# Calculated net spin moment per atom, band gap and density of states near the Fermi level for crystals that contain fluorine

For 7 crystals that contain fluorine, we calculated the net spin moment per atom, band gap and density of states near the Fermi level with PBE, using FLEUR MaX-R8.1. The results are collected in the following table. Unlike the other columns, the mean atomic mass is simply worked out from the formula.

```json
[
  {"crystal": "NaCrF3 (Cmcm)", "net moment per atom (μB)": 0.80, "band gap (eV)": 0.0, "mean atomic mass (u)": 26.40, "DOS within 0.2 eV of the Fermi level (states/eV per atom)": 0.52},
  {"crystal": "FeCoCl2F2 (Cmmm)", "net moment per atom (μB)": 0.23, "band gap (eV)": 0.0, "mean atomic mass (u)": 37.28, "DOS within 0.2 eV of the Fermi level (states/eV per atom)": 0.55},
  {"crystal": "V3C2F (P-4m2)", "net moment per atom (μB)": 0.29, "band gap (eV)": 0.0, "mean atomic mass (u)": 32.64, "DOS within 0.2 eV of the Fermi level (states/eV per atom)": 0.85},
  {"crystal": "K2CoAgF6 (Fm-3m)", "net moment per atom (μB)": 0.31, "band gap (eV)": 0.0, "mean atomic mass (u)": 35.90, "DOS within 0.2 eV of the Fermi level (states/eV per atom)": 0.99},
  {"crystal": "NiSnPF (P4/mmm)", "net moment per atom (μB)": 0.19, "band gap (eV)": 0.0, "mean atomic mass (u)": 56.84, "DOS within 0.2 eV of the Fermi level (states/eV per atom)": 1.08},
  {"crystal": "Cr2HF (P-4m2)", "net moment per atom (μB)": 1.36, "band gap (eV)": 0.0, "mean atomic mass (u)": 31.00, "DOS within 0.2 eV of the Fermi level (states/eV per atom)": 1.14},
  {"crystal": "RbKCo2F6 (Fm-3m)", "net moment per atom (μB)": 0.00, "band gap (eV)": 0.0, "mean atomic mass (u)": 35.64, "DOS within 0.2 eV of the Fermi level (states/eV per atom)": 1.54}
]
```

On the whole, a larger net spin moment per atom tends to come with a lower mean atomic mass. FeCoCl2F2 and RbKCo2F6 go against this tendency. With a net spin moment per atom of 0.23 μB, FeCoCl2F2 is above RbKCo2F6 (0.00 μB), while the mean atomic mass of FeCoCl2F2, 37.28 u, is higher than that of RbKCo2F6, 35.64 u. The 3 crystals that contain cobalt have a mean net spin moment per atom of 0.18 μB, while the others average 0.66 μB.

A calculation of this kind doesn't tell us whether a crystal can be made. Some of the crystals listed here exist only on paper.